The elastic constant C13 and elastic constant C12 of 7 crystals of space group R-3m were obtained from PET-OMAD-S calculations performed with UPET 0.3.1 and are collected in the table.

| crystal | C13 (GPa) | C12 (GPa) |
|---|---|---|
| Rb3La2P3 | 7.87 | 14.8 |
| Zn4GaHgOs2 | 106.25 | 140.4 |
| YTaS2 | 110.45 | 136.7 |
| Cd2TeS | 54.24 | 44.6 |
| VAuO2 | 13.09 | 98.3 |
| Zn4GaAuOs2 | 108.61 | 153.1 |
| B6Bi | 38.55 | 125.8 |

The extremes of the elastic constant C12 are given by Zn4GaAuOs2 with 153.1 GPa at the upper end and by Rb3La2P3 with 14.8 GPa at the lower end. The elastic constant C13 and the elastic constant C12 are found to rise together in most cases. Not every pair fits. For YTaS2 the elastic constant C13 is 110.45 GPa and the elastic constant C12 is 136.7 GPa. For Zn4GaHgOs2 they are 106.25 GPa and 140.4 GPa. The elastic constant C12 of YTaS2 is lower, although its elastic constant C13 is higher.